**Films with (001) faces that contain fluorine: band gap, mean nearest-neighbour distance and ionisation energy**

Calculated values of band gap, mean nearest-neighbour distance and ionisation energy for 15 films with (001) faces that contain fluorine follow. All runs used PBEsol in VASP.

```
crystal,crystal structure,film,band gap (eV),mean nearest-neighbour distance (Å),ionisation energy (eV)
KSbF6(001),Fm-3m,9.0 Å,5.41,1.993,9.728
NaPF6(001),Fm-3m,11.7 Å,7.14,1.703,9.354
ZnF2(001),rutile,6.3 Å,3.74,1.926,8.049
LiF(001),rock salt,16.0 Å,6.95,1.994,7.674
Mg2Zn3F10(001),–,"8 Å, Mg at the surface",4.09,1.934,7.048
Li2PtF6(001),P4_2/mnm,18.3 Å,2.32,1.948,6.926
Zn3Hg2F10(001),–,"8 Å, Hg at the surface",2.10,1.991,6.691
KNa2F3(001),–,"8 Å, Na at the surface",4.73,2.414,6.597
Zn3Cd2F10(001),–,"8 Å, Cd at the surface",2.73,2.013,6.465
Na2Li3F5(001),–,"10 Å, Na at the surface",5.68,2.002,6.340
RbSO2F(001),P2_1/m,13.6 Å,4.03,1.829,6.291
RbLiF2(001),C2/c,7.7 Å,5.22,2.030,6.065
KF(001),rock salt,10.6 Å,5.34,2.631,6.044
RbF(001),rock salt,16.8 Å,5.03,2.780,5.747
SnF2(001),P4_12_12,10.2 Å,2.80,2.102,5.455
```

The ionisation energy tends to be lower where the mean nearest-neighbour distance is larger. One exception: LiF(001) has a larger mean nearest-neighbour distance than RbSO2F(001) (1.994 Å against 1.829 Å), while its ionisation energy is higher (7.674 eV against 6.291 eV). Likewise, KSbF6(001) has a larger mean nearest-neighbour distance than Mg2Zn3F10(001) (1.993 Å against 1.934 Å), while its ionisation energy is higher: 9.728 eV against 7.048 eV.